# Electron affinity and band gap of sheets that contain hafnium

Below are 9 sheets that contain hafnium. For each, the table gives electron affinity and band gap as calculated with HSE06 in VASP. Before these calculations, all structures had been relaxed with PBEsol.

| crystal | electron affinity (eV) | band gap (eV) |
|---|---|---|
| Hf3SnS8 | 6.107 | 1.0 |
| HfSn3Se8 | 5.675 | 0.6 |
| HfSn2Se6 | 5.529 | 1.1 |
| Hf2SnS6 | 5.234 | 1.9 |
| ZrHfSe2S2 | 5.074 | 1.2 |
| HfS3 | 4.554 | 1.9 |
| HfPtS4 | 4.496 | 2.1 |
| HfPtSe4 | 4.329 | 1.3 |
| ZrHfO4 | 2.736 | 6.2 |

Electron affinity and band gap tend to move in opposite directions. Where the electron affinity is larger, the band gap is mostly smaller. Compare Hf2SnS6 with HfPtSe4. Hf2SnS6 has the larger electron affinity (5.234 eV against 4.329 eV), but its band gap is larger (1.9 eV against 1.3 eV). Crystals that contain tin number 4. On average their electron affinity is 5.636 eV. For the remaining crystals it is 4.238 eV. Electron affinity ranges from 2.736 eV for ZrHfO4 to 6.107 eV for Hf3SnS8.